### Data on single layers: mean nearest-neighbour distance and density of states near the Fermi level

For each of 18 single layers, the table gives the mean nearest-neighbour distance and density of states near the Fermi level as calculated with PBEsol in GPAW.

```
crystal    mean nearest-neighbour distance (Å)  DOS within 0.2 eV of the Fermi level (states/eV per atom)
TiTe2                                     2.74                                                      0.493
TiWTe4                                    2.72                                                      0.737
ZnSiTe3                                   2.69                                                      0.357
NaGaSe2                                   2.66                                                      1.315
LaNbSe6                                   2.61                                                      0.311
HfNbSe4                                   2.61                                                      0.417
HfSnSe2S2                                 2.60                                                      0.177
Ga2GeSe4                                  2.55                                                      0.187
TiTaSnSe6                                 2.54                                                      0.211
Ta3Se4S2                                  2.51                                                      0.498
GaHgSeS                                   2.50                                                      0.446
CdFePBr                                   2.46                                                      0.467
ZrMoS4                                    2.45                                                      0.579
MoS2                                      2.39                                                      0.417
Ni2TeSe                                   2.34                                                      0.895
IrRuCl6                                   2.33                                                      0.869
Fe2PCl                                    2.31                                                      0.740
WSO6                                      1.71                                                      0.216
```

In this table the mean nearest-neighbour distance and the density of states near the Fermi level show no clear relation. A nearly identical mean nearest-neighbour distance need not mean a similar density of states near the Fermi level, as ZnSiTe3 (2.69 Å, 0.357 states/eV per atom) and NaGaSe2 (2.66 Å, 1.315 states/eV per atom) show.